This table gives calculated basal-plane product of resistivity and mean free path and density for 17 crystals of space group P-3m1. The method is PBEsol, and the program is GPAW 26.7.0.

\begin{tabular}{lrr}
\hline
crystal & basal-plane product of resistivity and mean free path (×10⁻¹⁶ Ω m²) & density (g/cm³) \\
\hline
Ga2PbH2 & 25.190 & 7.690 \\
TaMo2 & 7.662 & 12.905 \\
LiTiSe2 & 11.714 & 4.974 \\
AlNi & 8.622 & 5.624 \\
LiTiTe2 & 14.989 & 5.779 \\
TiTaN2 & 7.884 & 10.494 \\
LaCd2Ge2 & 15.797 & 7.026 \\
Al2Ni & 10.098 & 4.602 \\
Nb2C & 18.379 & 7.962 \\
Hf2TaC3 & 13.498 & 13.441 \\
VMoC2 & 7.458 & 7.296 \\
Sc2C & 11.858 & 3.222 \\
TiAl & 8.371 & 3.784 \\
Ag3Sn & 8.980 & 9.786 \\
GaAg3 & 8.147 & 9.864 \\
LiTiS2 & 10.478 & 3.215 \\
LaSi2Ge2 & 10.350 & 5.342 \\
\hline
\end{tabular}

No clear connection between the density and the basal-plane product of resistivity and mean free path appears among these crystals. The series LiTiS2 10.478 ×10⁻¹⁶ Ω m², LiTiSe2 11.714 ×10⁻¹⁶ Ω m², LiTiTe2 14.989 ×10⁻¹⁶ Ω m² replaces one element by the next one down its group. The basal-plane product of resistivity and mean free path increases at every step.